## Results for crystals that contain gallium: effective electron mass and band gap

The table below gives the effective electron mass and band gap of 7 crystals that contain gallium, as calculated with r2SCAN in VASP 6.6.1. Before these calculations, the structures were relaxed with PBEsol.

```json
[
  {"crystal": "YGa2BN4", "structure": "Pm", "electron mass (mₑ)": 0.2, "band gap (eV)": 1.7},
  {"crystal": "Al2GaInO6", "structure": "Pm", "electron mass (mₑ)": 0.3, "band gap (eV)": 3.2},
  {"crystal": "Ga6As5P", "structure": "P3m1", "electron mass (mₑ)": 0.1, "band gap (eV)": 1.1},
  {"crystal": "Sc2GaBiO6", "structure": "Cm", "electron mass (mₑ)": 1.1, "band gap (eV)": 2.4},
  {"crystal": "AlGaCu2O4", "structure": "Pc", "electron mass (mₑ)": 0.6, "band gap (eV)": 0.5},
  {"crystal": "Ga2O3", "structure": "Ia-3", "electron mass (mₑ)": 0.3, "band gap (eV)": 3.1},
  {"crystal": "VGaO4", "structure": "Cmmm", "electron mass (mₑ)": 0.8, "band gap (eV)": 0.7}
]
```

When the crystals are compared by band gap and by effective electron mass, no clear connection between the two is found.